## Effective hole masses of crystals that contain scandium

This table collects calculated effective hole masses for 10 crystals that contain scandium, obtained with SCAN in VASP. Before these calculations, the structures were relaxed with PBEsol. The mean atomic mass follows from the chemical formula alone.

```
crystal	hole mass (mₑ)	mean atomic mass (u)
YSc3Al3N7 (R3m)	0.5	28.77
YSc2AlN4 (Pmmm)	0.4	32.73
Y2Sc4AlGaN8 (Fmmm)	0.4	35.40
YSc3Ga3N7 (R3m)	0.6	37.93
YScGaN3 (P3m1)	0.7	40.93
ScGaInN3 (Imm2)	0.8	45.25
ScInN2 (R3m)	0.9	46.95
YSc3In3N7 (R3m)	0.4	47.59
ScTaO4 (I4_1md)	2.2	48.32
ScFeBiSbO6 (R3)	2.3	52.75
```

The series YSc3Al3N7 0.5 mₑ, YSc3Ga3N7 0.6 mₑ, YSc3In3N7 0.4 mₑ has an effective hole mass that rises at some steps and falls at others. In general, the mean atomic mass is higher where the effective hole mass is larger. Compared with YSc3In3N7, YSc3Ga3N7 goes against the tendency. Its effective hole mass is larger (0.6 mₑ against 0.4 mₑ), but its mean atomic mass is lower (37.93 u against 47.59 u). Another exception concerns YSc3Al3N7 and Y2Sc4AlGaN8. The effective hole mass of YSc3Al3N7 is larger (0.5 mₑ against 0.4 mₑ), but its mean atomic mass is lower (28.77 u against 35.40 u for Y2Sc4AlGaN8).